The following values of Poisson's ratio, elastic constant C12 and lattice parameter a were computed for 8 crystals with the Heusler structure. All calculations were performed with PBEsol in VASP 6.6.1.

| crystal | Poisson's ratio | C12 (GPa) | a (Å) |
|---|---|---|---|
| CaCdAu2 | 0.3864 | 72.01 | 6.8773 |
| ScInAu2 | 0.3887 | 114.43 | 6.6861 |
| Mg2AgAu | 0.3274 | 75.55 | 6.5251 |
| NbAlFe2 | 0.2528 | 135.93 | 5.8477 |
| CoRu2Sn | 0.3493 | 186.35 | 6.1112 |
| LiIn2Rh | 0.3224 | 92.71 | 6.4269 |
| ZrAlCu2 | 0.3365 | 118.15 | 6.1752 |
| TiAlRu2 | 0.3082 | 163.01 | 6.0255 |

The elastic constant C12 ranges from 72.01 GPa for CaCdAu2 to 186.35 GPa for CoRu2Sn. A tendency can be seen in the table: where the elastic constant C12 is higher, the lattice parameter a is usually smaller. If CoRu2Sn is compared with NbAlFe2, the tendency is seen to be reversed. The elastic constant C12 of CoRu2Sn (186.35 GPa) is higher than that of NbAlFe2 (135.93 GPa), whereas its lattice parameter a (6.1112 Å) is larger than that of NbAlFe2 (5.8477 Å). A mean elastic constant C12 of 87.33 GPa is obtained for the 3 crystals that contain gold, and one of 139.23 GPa for the rest.